For 14 point defects in crystals that contain zirconium, the table gives the change in volume per atom and distance to the site's neighbours calculated with PBE+D3(BJ) in VASP.

```
crystal,crystal structure,defect,change in volume (%),mean distance to neighbours (Å)
ZrHfSeS3,P3m1,"P-doped, cell of 36 atoms",-1.51,2.552
ZrSnSe4,P-3m1,"Ti-doped, cell of 24 atoms",-2.60,2.592
ZrSnSe2S2,P3m1,25% As,0.91,2.811
Zr2HfSe4S2,P3m1,"As-doped, cell of 36 atoms",-1.55,2.675
Zr2Pt3Se7S3,P3m1,14.3% As,-0.84,2.483
ZrHf2SeS5,P3m1,"As-doped, cell of 36 atoms",-0.28,2.648
ZrPtSe4,P-3m1,"Sb-doped, cell of 24 atoms",2.08,2.694
ZrHf2Se6,P-3m1,"Sc-doped, cell of 36 atoms",-1.19,2.676
ZrHfTeS3,P3m1,"Ta-doped, cell of 24 atoms",-2.08,2.496
ZrHf3Se5S3,P3m1,"Ta-doped, cell of 36 atoms",-1.44,2.552
ZrHfSe3S,P3m1,"Bi-doped, cell of 24 atoms",0.72,3.030
ZrCl3,P6_3/mcm,"Sn-doped, cell of 24 atoms",4.93,2.862
ZrHfSn2Se4S4,C2/m,25% N,-4.35,2.109
ZrHfTiSe6,P3m1,"Lu-doped, cell of 36 atoms",0.57,2.725
```

Crystals with a larger change in volume per atom mostly have a larger distance to the site's neighbours as well. Not every pair follows this. For Zr2Pt3Se7S3 with 14.3% As, the change in volume per atom is larger than for Ti-doped ZrSnSe4 (−0.84 % against −2.60 %), but the distance to the site's neighbours is smaller (2.483 Å against 2.592 Å). As-doped ZrHf2SeS5 and Sc-doped ZrHf2Se6 also run against the trend. With −0.28 % against −1.19 %, As-doped ZrHf2SeS5 has the larger change in volume per atom, but its distance to the site's neighbours of 2.648 Å is smaller than the 2.676 Å found for Sc-doped ZrHf2Se6.